For 7 crystals that contain lead I calculated the transverse speed of sound, Poisson's ratio, effective electron mass and birefringence with PBEsol, using VASP 6.6.1, and collected the results in the table below.

| crystal | structure | transverse speed of sound (km/s) | Poisson's ratio | electron mass (mₑ) | birefringence, extraordinary less ordinary index |
|---|---|---|---|---|---|
| SrPb3Te4 | Pm-3m | 1.76 | 0.272 | 0.1 | 0.00 |
| PbZrO3 | cubic perovskite | 3.19 | 0.292 | 0.3 | 0.00 |
| CaHf2PbO6 | P4/mmm | 3.13 | 0.297 | 0.6 | -0.02 |
| BaHf2PbO6 | P4/mmm | 3.24 | 0.265 | 0.7 | -0.03 |
| WMoPb2O8 | I-4 | 1.84 | 0.344 | 1.1 | -0.09 |
| BaW2PbO8 | I-4 | 1.78 | 0.345 | 1.1 | -0.03 |
| SrMo2PbO8 | I-4 | 2.26 | 0.321 | 1.6 | -0.05 |

Of all the entries, SrPb3Te4 has the smallest effective electron mass (0.1 mₑ), while SrMo2PbO8 has the largest (1.6 mₑ). There is a general tendency for the effective electron mass to be smaller when the birefringence is higher, but it is a tendency, not a strict rule. For SrMo2PbO8 and WMoPb2O8, the birefringence is -0.05 and -0.09, and the effective electron mass is 1.6 mₑ and 1.1 mₑ. Here the crystal with the higher birefringence has the larger effective electron mass, against the tendency.